# Aluminium vacancies in crystals that contain carbon and their density of states near the Fermi level, maximum shift of a host atom, defect formation energy and outward shift of the neighbours

For 11 aluminium vacancies in crystals that contain carbon, the density of states near the Fermi level, maximum shift of a host atom, defect formation energy and outward shift of the neighbours were calculated with PBE, using VASP 6.6.1, and the results are collected in the following table.

```
crystal     crystal structure                                                                   defect  DOS within 0.4 eV of the Fermi level (states/eV per atom)  max. shift of a host atom (Å)  defect formation energy (eV)  mean outward shift of neighbours (Å)
CaAl2GeC                 P3m1                               Al vacancy (4-fold site), cell of 29 atoms                                                       0.17                           0.42                          0.66                                  0.29
Ti4Al2CN                P-3m1                                             Al vacancy, cell of 31 atoms                                                       0.55                           0.04                          3.01                                  0.00
ZrHfAl4C5                 R3m                               Al vacancy (site 2 of 4), cell of 32 atoms                                                       0.27                           0.14                          6.08                                  0.04
HfNb3Al2C2               P3m1                     Al vacancy (next to 6 Al and 6 Nb), cell of 31 atoms                                                       0.41                           0.08                          3.04                                 −0.02
Mo2AlC               P6_3/mmc                                             Al vacancy, cell of 31 atoms                                                       0.56                           0.05                          2.32                                  0.00
Hf4Al2CN                P-3m1                                             Al vacancy, cell of 31 atoms                                                       0.43                           0.05                          3.04                                 −0.01
HfNbAlC                 P-3m1                                             Al vacancy, cell of 31 atoms                                                       0.46                           0.09                          3.14                                 −0.01
Hf2AlW2C3               P-3m1                                             Al vacancy, cell of 47 atoms                                                       0.36                           0.14                          2.53                                  0.02
Hf5Al2C3                 R-3m                                             Al vacancy, cell of 29 atoms                                                       0.38                           0.05                          2.87                                  0.00
Nb2AlC               P6_3/mmc  Al vacancy, −0.75% biaxial strain in the (0001) plane, cell of 31 atoms                                                       0.47                           0.07                          3.25                                 −0.01
Ti4AlCdC2               P-6m2                                             Al vacancy, cell of 31 atoms                                                       0.66                           0.03                          2.82                                  0.01
```

The largest maximum shift of a host atom is found for the Al vacancy in CaAl2GeC and the smallest for the Al vacancy in Ti4AlCdC2. The density of states near the Fermi level and the maximum shift of a host atom tend to move in opposite directions: where the density of states near the Fermi level is higher, the maximum shift of a host atom is usually smaller. The Al vacancy in HfNbAlC and the Al vacancy in Hf5Al2C3 form an exception: with density of states near the Fermi level values of 0.46 states/eV per atom and 0.38 states/eV per atom, the maximum shift of a host atom of the Al vacancy in HfNbAlC (0.09 Å) is larger than that of the Al vacancy in Hf5Al2C3 (0.05 Å).